For 10 crystals that contain nitrogen, Poisson's ratio and volume per atom were calculated with PET-MAD-S 1.6 in UPET 0.3.1 and are tabulated below.

```
crystal        structure  Poisson's ratio  volume per atom (Å³)
Sc2AlGaN4         I4/mmm            0.196                  10.2
InAlN2            P4/mmm            0.233                  10.6
TaN              WC type            0.168                  10.7
Sc3AlInN5            R3m            0.231                  10.9
Ti4CN2            I4/mmm            0.221                  11.0
ZrHfN2            P4/mmm            0.253                  11.9
Ge2SnN4               Pm            0.298                  13.7
Y2InN3              Immm            0.258                  14.0
Al2GaIn3As3N3         Cm            0.294                  18.9
AlGaBiN             Pmm2            0.330                  19.4
```

Broadly, a crystal with a larger volume per atom also has a higher Poisson's ratio. This does not hold for Ti4CN2 and InAlN2. Although Ti4CN2 has the larger volume per atom (11.0 Å³ against 10.6 Å³), its Poisson's ratio of 0.221 is lower than the 0.233 of InAlN2. AlGaBiN shows the largest volume per atom here (19.4 Å³), while Sc2AlGaN4 shows the smallest (10.2 Å³).